### Calculated band gap and electron affinity, films with (100) faces

The table lists the band gap and electron affinity of 7 films with (100) faces. All values were calculated with WC in Quantum ESPRESSO. Relaxed structures were taken from prior r2SCAN calculations.

| crystal | crystal structure | film | band gap (eV) | electron affinity (eV) |
|---|---|---|---|---|
| HfSiO4(100) | P-42_1m | 6.7 Å | 3.563 | 4.211 |
| SrZrO3(100) | Pnma | 8.7 Å | 3.530 | 2.301 |
| K2HBrO(100) | P2_1/m | 12.6 Å | 3.387 | 1.095 |
| BiPO4(100) | Cmcm | 10.5 Å | 3.178 | 4.148 |
| CdPb2S3(100) | Immm | 8.0 Å | 1.279 | 3.397 |
| Pb2SeS(100) | Pmn2_1 | 8.6 Å | 1.110 | 3.440 |
| Ge(100) | P4_32_12 | 14.8 Å, H-capped | 0.923 | 3.924 |

The band gap was largest for HfSiO4(100) and smallest for Ge(100), with values of 3.563 eV and 0.923 eV. The table showed no evident trend linking the band gap to the electron affinity. A close match in band gap (3.563 eV for HfSiO4(100), 3.530 eV for SrZrO3(100)) did not carry over to the electron affinity, which was 4.211 eV and 2.301 eV respectively.